The table lists the formation energy and band gap of 10 crystals of space group Fmm2 that contain selenium, calculated with PBE in GPAW 26.7.0. The mean atomic mass comes straight from the formula. It is not an output of the calculations.

| crystal | formation energy (eV/atom) | mean atomic mass (u) | band gap (eV) |
|---|---|---|---|
| Li3PSe2S2 | -0.8484 | 34.23 | 2.243 |
| MnCu2SnSe2S2 | -0.3615 | 65.35 | 0.000 |
| Zn2Cd2SeS3 | -0.7048 | 66.34 | 1.125 |
| Mg2Zn2TeSe3 | -0.8809 | 67.99 | 1.551 |
| SiSnSe4 | -0.3006 | 77.11 | 0.981 |
| Zn2Cd2Se3S | -0.6715 | 78.07 | 0.800 |
| Zn2Cd2TeSe3 | -0.5978 | 90.01 | 0.633 |
| Ga2In2Te3Se | -0.3442 | 103.86 | 0.000 |
| Zn2Hg2TeSe3 | -0.4188 | 112.06 | 0.000 |
| Zn2Pb2TeSe3 | -0.4192 | 113.71 | 0.514 |

The band gap and the formation energy tend to move in opposite directions in this table. A crystal with a larger band gap will most often have a lower formation energy. A few may break the pattern. Not every pair follows the trend. For SiSnSe4 the band gap is 0.981 eV and the formation energy is -0.3006 eV/atom. For Zn2Hg2TeSe3 they are 0.000 eV and -0.4188 eV/atom. So SiSnSe4 has the larger band gap, but its formation energy is higher. Not all of these crystals may be possible to make. Calculations of this kind do not show it, and some exist only on paper.